Calculated maximum gap near the Fermi level, change in volume per atom and distance to the site's neighbours for point defects in crystals that contain tantalum

For 9 point defects in crystals that contain tantalum we calculated the maximum gap near the Fermi level, change in volume per atom and distance to the site's neighbours with PBEsol in the unnamed code, and the table collects those values.

\begin{tabular}{lrrrrr}
\hline
crystal & crystal structure & defect & max. gap near the Fermi level (eV) & change in volume (\%) & mean distance to neighbours (Å) \\
\hline
Y2TaNbO8 & P1 & P-doped, cell of 24 atoms & 0.973 & 6.717 & 2.41 \\
CaTa4O11 & P6\_322 & Se-doped, cell of 32 atoms & 2.023 & 2.206 & 2.58 \\
LiTaO3 & R3c & Na-doped, cell of 40 atoms & 3.667 & 2.071 & 2.32 \\
K2TaNbO6 & Pm & Hf-doped, cell of 40 atoms & 2.070 & 1.174 & 2.07 \\
TaNO & P2\_1/c & Hf-doped, cell of 24 atoms & 1.913 & 1.165 & 2.16 \\
MgTa2O6 & P4\_2/mnm & Sn-doped, cell of 36 atoms & 3.144 & 0.865 & 2.06 \\
TaInO4 & P2/c & 6.25\% H & 3.233 & 0.833 & 2.09 \\
ScTaPb2O6 & Amm2 & In-doped, cell of 40 atoms & 1.076 & -0.092 & 2.25 \\
TaNbO5 & P2/m & V-doped, cell of 28 atoms & 1.476 & -1.950 & 1.95 \\
\hline
\end{tabular}

There's a tendency here. Where the distance to the site's neighbours is larger, the change in volume per atom is usually larger as well. Against the trend, In-doped ScTaPb2O6 has a larger distance to the site's neighbours than Hf-doped K2TaNbO6, 2.25 Å against 2.07 Å, and a change in volume per atom that is smaller, −0.092 % against 1.174 %. Among these crystals, Se-doped CaTa4O11 has the largest distance to the site's neighbours, 2.58 Å, while V-doped TaNbO5 has the smallest, 1.95 Å.